# Crystals that contain phosphorus and their calculated formation energy, isotopically pure lattice thermal conductivity at 300 K and minimum optical phonon frequency

I ran r2SCAN calculations in the unnamed code for 6 crystals that contain phosphorus, and the table gives the resulting formation energy, isotopically pure lattice thermal conductivity at 300 K and minimum optical phonon frequency.

| crystal | formation energy (eV/atom) | lattice thermal conductivity at 300 K, single isotopes (W/(m K)) | min. optical phonon at Γ (cm⁻¹) |
|---|---|---|---|
| In5As3P2 (R3m) | -0.379 | 27.2 | 34 |
| In3Sb2P (Imm2) | -0.258 | 12.3 | 43 |
| In5As4P (Imm2) | -0.387 | 24.5 | 47 |
| AlGaIn2P4 (P-4m2) | -0.484 | 39.4 | 66 |
| Ga5As4P (Imm2) | -0.468 | 33.3 | 69 |
| AlGaInP3 (Imm2) | -0.529 | 35.1 | 79 |

The highest formation energy in the table belongs to In3Sb2P (-0.258 eV/atom), and the lowest to AlGaInP3 (-0.529 eV/atom). There is a general tendency for the isotopically pure lattice thermal conductivity at 300 K to be lower in crystals whose formation energy is higher, with some departures.

Compare In5As3P2 with In5As4P. The formation energy is -0.379 eV/atom for In5As3P2 and -0.387 eV/atom for In5As4P, so it is higher for In5As3P2, yet the isotopically pure lattice thermal conductivity at 300 K of In5As3P2, 27.2 W/(m K), is higher than the 24.5 W/(m K) of In5As4P. The 3 crystals that contain gallium have a mean formation energy of -0.494 eV/atom, against -0.341 eV/atom for the others.